**Calculated mean nearest-neighbour distance and density across crystals with the rock-salt structure**

We calculated the mean nearest-neighbour distance and density of 12 crystals with the rock-salt structure. The method was CHGNet 0.3.0, and the program was the chgnet package. The results fill the table below. Unlike the other values, the mean atomic mass is fixed by the formula alone.

| crystal | mean atomic mass (u) | mean nearest-neighbour distance (Å) | density (g/cm³) |
|---|---|---|---|
| MgSe | 52 | 2.749 | 4.13 |
| BaS | 85 | 3.218 | 4.22 |
| LaP | 85 | 3.005 | 5.20 |
| AgCl | 72 | 2.805 | 5.39 |
| LaAs | 107 | 3.071 | 6.13 |
| SnTe | 123 | 3.208 | 6.19 |
| LaSb | 130 | 3.265 | 6.22 |
| AgF | 63 | 2.532 | 6.49 |
| GdP | 94 | 2.857 | 6.70 |
| LaN | 76 | 2.648 | 6.84 |
| LaBi | 174 | 3.314 | 7.94 |
| FeTe | 92 | 2.662 | 8.07 |

- The mean nearest-neighbour distance ranges from 2.532 Å for AgF up to 3.314 Å for LaBi.
- The mean nearest-neighbour distance and the mean atomic mass tend to rise together. Where the mean nearest-neighbour distance is larger, the mean atomic mass is usually higher too.
- BaS and GdP go against the trend. The mean nearest-neighbour distance is 3.218 Å for BaS and 2.857 Å for GdP. But the mean atomic mass is 85 u for BaS and 94 u for GdP, so it is lower for BaS.
- Look at LaN 2.648 Å, LaP 3.005 Å, LaAs 3.071 Å, LaSb 3.265 Å, LaBi 3.314 Å. Only one element changes, down a single group, and the mean nearest-neighbour distance goes up every time.